Computed values of formation energy and volume per atom for crystals that contain tin

The table below lists the formation energy and volume per atom of 18 crystals that contain tin, as calculated with revPBE in SIESTA 5.4.2.

```
crystal      structure  formation energy (eV/atom)  volume per atom (Å³)
Ba3Sr3Sn2S2      P-4m2                      -1.128                40.586
In3Sn           I4/mmm                       0.026                29.066
PdSn4             Ccce                      -0.171                25.873
Si2GeSn           P3m1                       0.170                25.530
Mg8Ge3Sn         Pm-3m                      -0.227                23.853
CuAu2Pt3Sn6      P-3m1                      -0.262                22.030
HfSiSnO6        P222_1                      -2.226                20.687
WSnO5             I4mm                      -1.505                19.674
Sn3N4           P6_3/m                       0.420                17.812
Ni3Ag2PdSn2         Pm                      -0.018                16.085
La2HgSnO6          R-3                      -2.272                15.913
Ba2TiSnO6         Amm2                      -2.576                14.619
Ba2TiSnO6        Fm-3m                      -2.543                14.207
Ca2HfSnO6        Fm-3m                      -2.555                13.972
CdSi2SnO7           C2                      -1.913                12.648
Hf3SnO8          I-42m                      -2.923                11.739
GeSnO4            Cmmm                      -1.372                11.587
Hf3SnO8          P-43m                      -2.806                11.534
```

At the upper end of the range of volumes per atom stands Ba3Sr3Sn2S2 with 40.586 Å³, and at the lower end Hf3SnO8 (P-43m) with 11.534 Å³. As a rule, those crystals whose volume per atom is larger also have a formation energy that is higher. Not every crystal fits. Ba3Sr3Sn2S2 has a larger volume per atom than Sn3N4 (40.586 Å³ against 17.812 Å³), but a lower formation energy (-1.128 eV/atom against 0.420 eV/atom). Averaged over the 10 crystals that contain oxygen, the volume per atom is 14.658 Å³. For the remaining crystals the average is 25.104 Å³. With volumes per atom of 11.587 Å³ and 11.534 Å³, GeSnO4 and Hf3SnO8 (P-43m) are almost alike in this respect, whereas their formation energies, -1.372 eV/atom and -2.806 eV/atom, are clearly apart.